### Crystals of space group P31m that contain selenium: band gap, formation energy and lattice parameter a

This table contains 13 crystals of space group P31m that contain selenium with their band gap, formation energy and lattice parameter a, calculated with PBEsol in VASP. Mean atomic masses are obtained from the formulas and are independent of the calculations.

```
crystal         band gap (eV)  formation energy (eV/atom)  a (Å)  mean atomic mass (u)
Mg3Zn5CdSe9              1.32                      −0.823   7.08                 67.94
Mg3Zn6Cd3Se11S           0.90                      −0.759   7.08                 70.97
Mg3Hg3SeS5               0.63                      −0.774   7.15                 76.16
Mg3Hg3Se5S               0.35                      −0.701   7.38                 91.80
Zn3Cd2HgTe3Se3           0.00                      −0.376   7.39                103.44
Ga2InCu3Se3S3            0.00                      −0.403   6.76                 64.83
Hg6Te3SeS2               0.00                      −0.127   7.64                144.12
Cd3Hg3Te2SeS3            0.00                      −0.295   7.49                114.11
Cr3Ag2TeSe5S             0.00                      −0.319   5.55                 77.19
Cd3Hg3TeSe2S3            0.00                      −0.332   7.42                110.06
Zn3Hg3TeSe5              0.00                      −0.372   7.27                110.03
Pd3TeSe5                 0.00                      −0.341   6.59                 93.52
Zn3Hg3Te5Se              0.00                      −0.260   7.59                126.24
```

Lattice parameter a ranges from 5.55 Å for Cr3Ag2TeSe5S to 7.64 Å for Hg6Te3SeS2. In most cases, the higher the mean atomic mass, the larger the lattice parameter a. One exception: mean atomic mass is 77.19 u for Cr3Ag2TeSe5S and 67.94 u for Mg3Zn5CdSe9, while lattice parameter a is 5.55 Å for Cr3Ag2TeSe5S and 7.08 Å for Mg3Zn5CdSe9, so the lattice parameter a of Cr3Ag2TeSe5S is smaller despite its higher mean atomic mass. Measured band gaps are usually larger than those obtained with PBEsol.